# Computed electronic permittivity and effective electron mass across crystals that contain silicon

We report the electronic permittivity and effective electron mass of 7 crystals that contain silicon, calculated at the PBE level with VASP 6.6.1. The crystal structures were relaxed beforehand with PBEsol.

```
crystal	structure	electronic relative permittivity	electron mass (mₑ)
Si3N4	P6_3/m	4.25	0.5
SnSiO4	P2	2.98	0.5
SiGe4SnN8	R3m	6.62	0.5
Hf3Si3N8	P-6	5.48	0.4
SiSnC2	P3m1	8.11	0.4
GeSiC2	P3m1	7.41	0.4
SiC	P6_3mc	7.08	0.4
```

At the two ends of the electronic permittivity range sit SiSnC2, with 8.11, and SnSiO4, with 2.98. As a general tendency, the effective electron mass is smaller in crystals whose electronic permittivity is higher. The trend does not hold for SiGe4SnN8 and Hf3Si3N8. Although SiGe4SnN8 has the higher electronic permittivity (6.62 versus 5.48), its effective electron mass of 0.5 mₑ is larger than the 0.4 mₑ of Hf3Si3N8. On average, the electronic permittivity is 7.53 for the 3 crystals that contain carbon and 4.83 for the others.